## Crystals of space group P4/mmm and their mean nearest-neighbour distance, elastic constant C33, elastic constant C12 and minimum optical phonon frequency

I ran 8 crystals of space group P4/mmm through VASP 6.6.1 at the PBE level. The table gives their mean nearest-neighbour distance, elastic constant C33, elastic constant C12 and minimum optical phonon frequency.

\begin{tabular}{lrrrr}
\hline
crystal & mean nearest-neighbour distance (Å) & C33 (GPa) & C12 (GPa) & min. optical phonon at Γ (cm⁻¹) \\
\hline
TaWC2 & 2.210 & 747.1 & 323 & 112.40 \\
Mg2ZrTiO6 & 2.120 & 318.6 & 155 & -301.79 \\
SrHfAl2O6 & 1.990 & 350.2 & 140 & -217.17 \\
Al3Ni2Rh & 2.528 & 222.8 & 125 & 122.69 \\
Al2CuRh & 2.596 & 185.1 & 121 & 125.36 \\
NaLaBiI & 3.291 & 58.4 & 34 & 30.45 \\
NaCuBr2 & 2.837 & 50.7 & 24 & -77.00 \\
NaCuI2 & 3.052 & 41.1 & 18 & -79.59 \\
\hline
\end{tabular}

The elastic constant C12 ranges from 18 GPa for NaCuI2 to 323 GPa for TaWC2. There is a rough trend. A higher elastic constant C12 mostly comes with a higher elastic constant C33. Mg2ZrTiO6 and SrHfAl2O6 go against this. Mg2ZrTiO6 has the higher elastic constant C12 of the two (155 GPa against 140 GPa), but its elastic constant C33 is lower: 318.6 GPa against 350.2 GPa. The mean elastic constant C12 is 25 GPa for the 3 crystals that contain sodium. For all others it is 173 GPa. If a phonon frequency in the table is negative, read it as imaginary. That tells us the structure is unstable in this form.